Mean nearest-neighbour distance, maximum zone-centre phonon frequency without LO shift and minimum optical phonon frequency computed for a set of crystals that contain lead

For this entry we calculated the mean nearest-neighbour distance, maximum zone-centre phonon frequency without LO shift and minimum optical phonon frequency of 9 crystals that contain lead, using revPBE as implemented in SIESTA 5.4.2.

| crystal | structure | mean nearest-neighbour distance (Å) | max. phonon at Γ, no LO shift (cm⁻¹) | min. optical phonon at Γ (cm⁻¹) |
|---|---|---|---|---|
| ZrSnPb2O6 | P4/mmm | 2.26 | 703.50 | -106.23 |
| Ba2TiPbO6 | P4/mmm | 2.22 | 647.32 | -370.08 |
| ZnPbS2 | P3m1 | 2.54 | 284.12 | 31.86 |
| CaPbO2 | Pmma | 2.43 | 274.27 | 73.30 |
| Ca3PbO | Pm-3m | 2.66 | 263.49 | 67.24 |
| Pb2SeS | P3m1 | 3.00 | 189.05 | 29.79 |
| NiPb2 | Pnnm | 2.68 | 182.96 | 37.97 |
| CdPbSe2 | R-3m | 2.98 | 142.76 | 47.37 |
| Pb2SeS | Pmm2 | 3.03 | 97.99 | -32.55 |

Where the maximum zone-centre phonon frequency without LO shift is higher, the mean nearest-neighbour distance is usually smaller. Take ZrSnPb2O6 (maximum zone-centre phonon frequency without LO shift 703.50 cm⁻¹, mean nearest-neighbour distance 2.26 Å) and Ba2TiPbO6 (maximum zone-centre phonon frequency without LO shift 647.32 cm⁻¹, mean nearest-neighbour distance 2.22 Å). The first has the higher maximum zone-centre phonon frequency without LO shift, but its mean nearest-neighbour distance is larger, which goes against the trend. No crystal in the table has a mean nearest-neighbour distance above that of Pb2SeS (Pmm2) (3.03 Å) or below that of Ba2TiPbO6 (2.22 Å). Read the minus signs in the frequency column as imaginary frequencies. A structure that shows one is not stable in this form, however reasonable it looks otherwise.